Below are calculated values of band gap and formation energy for 6 crystals of space group C2 that contain chlorine. The calculations used PBEsol in GPAW 26.7.0. Mean atomic masses are taken from the formulas.

| crystal | band gap (eV) | formation energy (eV/atom) | mean atomic mass (u) |
|---|---|---|---|
| Li6HS2Cl | 3.15 | -1.11 | 14.2 |
| Na6HS2Cl | 2.56 | -0.92 | 23.9 |
| K6HS2Cl | 2.24 | -0.95 | 33.5 |
| Cu2NCl | 0.00 | 0.29 | 44.1 |
| Cu6HS2Cl | 0.37 | -0.13 | 48.2 |
| Ag6HS2Cl | 0.89 | -0.05 | 74.8 |

The largest band gap here is 3.15 eV, for Li6HS2Cl. The smallest is 0.00 eV, for Cu2NCl. Sorting by band gap roughly sorts by formation energy in the opposite direction. The match is not exact.

Compare Na6HS2Cl with K6HS2Cl. The band gap of Na6HS2Cl is larger, at 2.56 eV versus 2.24 eV. Its formation energy, at -0.92 eV/atom versus -0.95 eV/atom, is higher all the same. In the series Li6HS2Cl 3.15 eV, Na6HS2Cl 2.56 eV, K6HS2Cl 2.24 eV, one element moves down its group of the periodic table. The band gap falls at each step.

Measured band gaps are usually larger than those from PBEsol.